Computed volume per atom, density and formation energy for a set of crystals that contain silver

We calculated the volume per atom, density and formation energy of 9 crystals that contain silver at the PBEsol level with the unnamed plane-wave code. The values are listed in the table below. The mean atomic mass listed in the table is not a calculated quantity but follows directly from the chemical formula.

```
crystal              volume per atom (Å³)  density (g/cm³)  formation energy (eV/atom)  mean atomic mass (u)
Cu2AgPt (P4/mmm)                    13.50            13.22                      -0.055                107.51
CuAgRhRu (F-43m)                    13.86            11.25                       0.580                 93.85
Co3Cu2Ag2Rh (P1)                    12.74            10.14                       0.274                 77.82
Co3Ag3Sn2 (P4mm)                    15.36             9.97                       0.118                 92.23
LuTa4AgO12 (P-1)                    13.43             8.23                      -2.747                 66.59
Mg4Ag3Au (Im-3m)                    17.55             7.31                      -0.341                 77.22
MgAgN (P6_3/mmc)                    13.91             5.82                       0.230                 48.73
GaInAg2Se4 (P222_1)                 25.77             5.77                      -0.387                 89.52
AlCd2AgTe4 (Amm2)                   32.05             5.63                      -0.312                108.76
```

Across the table, the volume per atom is largest for AlCd2AgTe4 (32.05 Å³) and smallest for Co3Cu2Ag2Rh (12.74 Å³). Crystals with a larger volume per atom generally have a lower density, although the trend is not without exceptions. Cu2AgPt and Co3Cu2Ag2Rh depart from this trend: Cu2AgPt has the larger volume per atom (13.50 Å³ against 12.74 Å³), yet its density is higher (13.22 g/cm³ against 10.14 g/cm³). Cu2AgPt occupies more volume per atom than Co3Cu2Ag2Rh but is nonetheless denser. The explanation lies in the mean atomic mass, 107.51 u against 77.82 u, as density is obtained by dividing this mass by the volume per atom. A mean volume per atom of 13.37 Å³ is found for the 3 crystals that contain copper, and a mean of 19.68 Å³ for all others.

Whether each of these crystals can actually be prepared is not addressed by the calculations, and several exist only as theoretical structures.